### Maximum atomic spin moment and gap between filled and empty levels for a set of point defects in crystals that contain sulfur

Below are calculated values of maximum atomic spin moment and gap between filled and empty levels for 10 point defects in crystals that contain sulfur. The calculations used PBEsol in Quantum ESPRESSO.

| crystal | crystal structure | defect | max. spin moment of an atom (μB) | gap between filled and empty levels (eV) |
|---|---|---|---|---|
| CrCuS2 | R3m | 14.3% Co, +3% biaxial strain in the (0001) plane | 2.6 | 0.000 |
| KCrAs2S7 | C2 | Br-doped, cell of 33 atoms | 2.4 | 0.000 |
| CdS | wurtzite | Ni-doped, cell of 36 atoms | 1.2 | 0.000 |
| ZnS | P6_3mc | 12.5% N | 0.5 | 0.000 |
| ZrSO | P2_13 | N-doped, cell of 24 atoms | 0.5 | 0.110 |
| MgSO4 | Pnma | 3.12% N | 0.4 | 0.918 |
| LaSO | Cmce | 8.33% N | 0.3 | 0.000 |
| Sb2S3 | – | Sb-on-S antisite (1-fold site), sheet, cell of 30 atoms | 0.2 | 0.142 |
| Rb3InS3 | C2/m | Rb vacancy (next to 6 S), cell of 27 atoms | 0.1 | 0.000 |
| FePS3 | – | P-on-Fe antisite, sheet, cell of 30 atoms | 0.1 | 0.000 |

The maximum atomic spin moment and the gap between filled and empty levels show no clear relation in this table.